Using GPAW 26.7.0 and PBEsol, the lattice parameter a and longitudinal speed of sound were calculated for 7 crystals of space group Pm-3m that contain oxygen, as listed in the table below.

| crystal | a (Å) | longitudinal speed of sound (km/s) |
|---|---|---|
| Ba4Se3O | 6.3931 | 3.88 |
| Ca4Se3O | 5.6882 | 5.42 |
| Ca4SeO3 | 5.1590 | 6.75 |
| Sr3SnO | 5.1011 | 4.49 |
| Sr3ZnO4 | 4.9772 | 5.85 |
| Ca3ZnO4 | 4.6653 | 7.52 |
| Mg3CuO4 | 4.2073 | 8.46 |

Ba4Se3O has the largest lattice parameter a in the table, at 6.3931 Å, and Mg3CuO4 the smallest, at 4.2073 Å. Crystals with a higher longitudinal speed of sound mostly have a smaller lattice parameter a. Ca4Se3O does not fit this tendency. Its longitudinal speed of sound is higher than that of Sr3SnO (5.42 km/s against 4.49 km/s), yet its lattice parameter a is larger (5.6882 Å against 5.1011 Å). On average, the lattice parameter a comes to 5.7468 Å for the 3 crystals that contain selenium and to 4.7377 Å for the remaining ones.